**Crystals that contain niobium compared by mean nearest-neighbour distance and Fermi velocity**

We calculated the mean nearest-neighbour distance and Fermi velocity of 11 crystals that contain niobium with MS2. The calculations used VASP. The table gives the results.

| crystal | mean nearest-neighbour distance (Å) | mean Fermi velocity (×10⁵ m/s) |
|---|---|---|
| ZrNbCN (P4/mmm) | 2.2519 | 7.9 |
| ScHf2Nb (Pmm2) | 3.0252 | 3.1 |
| TiNbRu2 (P4/mmm) | 2.6610 | 3.8 |
| TiNbAlC (R3m) | 2.3163 | 3.4 |
| NbMo (CsCl type) | 2.7888 | 8.4 |
| NbGe2 (I4/mmm) | 2.7502 | 7.1 |
| NbP (NiAs type) | 2.5427 | 3.5 |
| NbGa2 (P6/mmm) | 2.6301 | 4.5 |
| NbN (NiAs type) | 2.2220 | 4.3 |
| NbC (zinc blende) | 2.0860 | 5.8 |
| NbCo (WC type) | 2.6747 | 3.4 |

No clear trend connects the Fermi velocity with the mean nearest-neighbour distance in this set. The highest Fermi velocity in the table belongs to NbMo (8.4 ×10⁵ m/s). The lowest Fermi velocity belongs to ScHf2Nb (3.1 ×10⁵ m/s).